### Point defects in crystals that contain nitrogen and their calculated maximum atomic spin moment and outward shift of the neighbours

For 11 point defects in crystals that contain nitrogen, the maximum atomic spin moment and outward shift of the neighbours listed here were obtained from calculations with r2SCAN, carried out in the unnamed code.

```
crystal     crystal structure                                             defect  max. spin moment of an atom (μB)  mean outward shift of neighbours (Å)
Zr4BrN4Cl3                  –  Cl vacancy (site 1 of 2), sheet, cell of 35 atoms                               0.1                                 0.033
AlGa3P2N2                  Cm         Ga vacancy (next to 2 N), cell of 31 atoms                               0.2                                 0.327
BN                   wurtzite                        B vacancy, cell of 47 atoms                               0.4                                 0.138
HC2N3                  Cmc2_1                        H vacancy, cell of 47 atoms                               0.5                                 0.073
Al2GaInN4                  Cm         Ga vacancy (site 2 of 2), cell of 31 atoms                               0.5                                 0.208
Al4GaInN6                  Cm         Al vacancy (site 1 of 4), cell of 23 atoms                               0.5                                 0.173
Sc3AlGa2N6                 Cm         Ga vacancy (site 1 of 2), cell of 35 atoms                               0.6                                 0.264
GaInN2                     Cm         Ga vacancy (site 2 of 3), cell of 35 atoms                               0.6                                 0.283
InN                  wurtzite                       In vacancy, cell of 35 atoms                               0.6                                 0.227
AlGaIn2N4                P3m1         In vacancy (site 1 of 2), cell of 31 atoms                               0.7                                 0.117
Zr3Hf3N4O6                 Cm         Zr vacancy (site 3 of 3), cell of 31 atoms                               1.1                                 0.133
```

Of the crystals in the table, the Ga vacancy in AlGa3P2N2 has the largest outward shift of the neighbours, at 0.327 Å, and the Cl vacancy in Zr4BrN4Cl3 the smallest, at 0.033 Å. The outward shift of the neighbours and the maximum atomic spin moment do not appear to be related in any systematic way here. Taking separately the 6 crystals that contain gallium, one obtains a mean outward shift of the neighbours of 0.229 Å. The remaining crystals give 0.121 Å.